## Density of states near the Fermi level, mean nearest-neighbour distance, maximum zone-centre phonon frequency without LO shift and c-axis product of resistivity and mean free path for crystals of two elements

The table gives density of states near the Fermi level, mean nearest-neighbour distance, maximum zone-centre phonon frequency without LO shift and c-axis product of resistivity and mean free path for 9 crystals of two elements, calculated with PBEsol in the unnamed code.

| crystal | DOS within 0.2 eV of the Fermi level (states/eV per atom) | mean nearest-neighbour distance (Å) | max. phonon at Γ, no LO shift (cm⁻¹) | c-axis product of resistivity and mean free path (×10⁻¹⁶ Ω m²) |
|---|---|---|---|---|
| AgPt (WC type) | 0.4 | 2.7664 | 188 | 12.89 |
| Pt2Si3 (P-3m1) | 0.4 | 2.4684 | 318 | 11.34 |
| Mg3In2 (R-3m) | 0.5 | 3.0089 | 220 | 8.36 |
| BaMg4 (I4/mmm) | 0.8 | 3.1654 | 230 | 15.29 |
| RbSe2 (I4/mmm) | 1.0 | 2.6310 | 317 | 10.61 |
| NbPt (NiAs type) | 1.0 | 2.6659 | 218 | 9.81 |
| NiIr3 (P4/mmm) | 1.1 | 2.6056 | 253 | 5.64 |
| Ti2In (P6_3/mmc) | 1.3 | 2.7443 | 275 | 5.93 |
| PdPt3 (I4/mmm) | 1.8 | 2.7584 | 208 | 4.83 |

As a rule, though with exceptions, a crystal with a larger c-axis product of resistivity and mean free path here has a lower density of states near the Fermi level. BaMg4 and Pt2Si3 are an exception. The c-axis product of resistivity and mean free path of BaMg4, 15.29 ×10⁻¹⁶ Ω m², exceeds that of Pt2Si3, 11.34 ×10⁻¹⁶ Ω m², yet the density of states near the Fermi level of BaMg4 is higher: 0.8 states/eV per atom against 0.4 states/eV per atom. At the top of the range in c-axis product of resistivity and mean free path stands BaMg4, with 15.29 ×10⁻¹⁶ Ω m². At the bottom stands PdPt3, with 4.83 ×10⁻¹⁶ Ω m².